This table holds calculated mean nearest-neighbour distance and formation energy for 8 crystals of space group P3. The method is PBE, and the program is VASP.

```
crystal,mean nearest-neighbour distance (Å),formation energy (eV/atom)
ZrSi2GeO8,1.6662,-2.588
HfSi2SnO8,1.7546,-2.512
Si2SnCO8,1.5492,-1.946
Si2Sb3AsO14,1.7972,-1.497
Hf3WMo2N6,2.1013,-1.050
ZrHf2W3N6,2.1018,-1.012
Ta3VCr2C6,2.0222,0.050
Ge7Sn5,2.5995,0.066
```

The formation energy ranges from -2.588 eV/atom for ZrSi2GeO8 up to 0.066 eV/atom for Ge7Sn5. Crystals with a higher formation energy mostly have a larger mean nearest-neighbour distance too. ZrSi2GeO8 and Si2SnCO8 are one counterexample. The formation energy of Si2SnCO8 (-1.946 eV/atom) is higher than that of ZrSi2GeO8 (-2.588 eV/atom), but the mean nearest-neighbour distance of Si2SnCO8 (1.5492 Å) is smaller than that of ZrSi2GeO8 (1.6662 Å). Split the table: 4 crystals contain oxygen. Their mean formation energy is -2.136 eV/atom, against -0.486 eV/atom for the rest.

A calculation of this kind does not settle whether each crystal can be made. Several may exist only on paper.